# Poisson's ratio and elastic constant C44 of crystals that contain carbon

The table below lists the Poisson's ratio and elastic constant C44 of 8 crystals that contain carbon, all calculated with revPBE in SIESTA 5.4.2.

```
crystal            Poisson's ratio  C44 (GPa)
SiC (zinc blende)            0.157        241
TiTaC2 (P4/mmm)              0.199        195
TiNbC2 (P4/mmm)              0.200        184
HfC (rock salt)              0.194        174
NbC (rock salt)              0.227        164
SiC (P6_3mc)                 0.158        164
Ge3C (P-4m2)                 0.215         72
SnCO4 (I-4)                  0.302         26
```

- The highest Poisson's ratio in the table belongs to SnCO4, at 0.302, while SiC (zinc blende) has the lowest, at 0.157.
- The elastic constant C44 tends to run against the Poisson's ratio, being lower for most crystals whose Poisson's ratio is higher.
- TiNbC2 and SiC (P6_3mc) run against this tendency. Although the Poisson's ratio of TiNbC2 is higher, 0.200 as against 0.158, its elastic constant C44 (184 GPa) is higher than that of SiC (P6_3mc) (164 GPa).